**Overview of volume per atom, formation energy and density of states near the Fermi level in crystals of four elements**

This page collects the volume per atom, formation energy and density of states near the Fermi level of 13 crystals of four elements, as calculated with PBEsol in VASP 6.6.1.

```
crystal     structure  volume per atom (Å³)  formation energy (eV/atom)  DOS within 0.2 eV of the Fermi level (states/eV per atom)
La2Sc2SiGe       I4mm                 24.56                     -0.6875                                                      1.260
Hf2TiP2O       I4/mmm                 15.30                     -1.4903                                                      0.711
CoPd2W2Si4       P3m1                 14.92                      0.0595                                                      0.597
CoPdSbAs         Pmm2                 16.66                     -0.2832                                                      0.569
Zr2HfNbSi4       Pmm2                 16.95                     -0.5466                                                      0.504
HfNb2VC4          R3m                 10.72                     -0.6767                                                      0.405
CoNi2AgGe4         Pm                 14.13                     -0.1833                                                      0.346
Zn2CuAuSi2       F222                 15.07                      0.0808                                                      0.317
Hf2Nb2CN3          Pm                 11.12                     -1.4575                                                      0.314
AlPd6BBi          P-6                 14.67                     -0.4121                                                      0.307
Al4NiPtRu2     P4/mmm                 13.08                     -0.7992                                                      0.281
HfTiTaSi6          P2                 14.63                     -0.6142                                                      0.280
NaAgH2O2           Pm                 10.46                     -0.8823                                                      0.053
```

- Broadly speaking, crystals whose volume per atom is larger mostly have a higher density of states near the Fermi level too.
- Comparing AlPd6BBi and HfNb2VC4 shows an exception. The volume per atom is larger for AlPd6BBi (14.67 Å³) than for HfNb2VC4 (10.72 Å³). The density of states near the Fermi level, however, is lower for AlPd6BBi (0.307 states/eV per atom) than for HfNb2VC4 (0.405 states/eV per atom).
- La2Sc2SiGe has the highest density of states near the Fermi level in the table, at 1.260 states/eV per atom, while NaAgH2O2 has the lowest density of states near the Fermi level, at 0.053 states/eV per atom.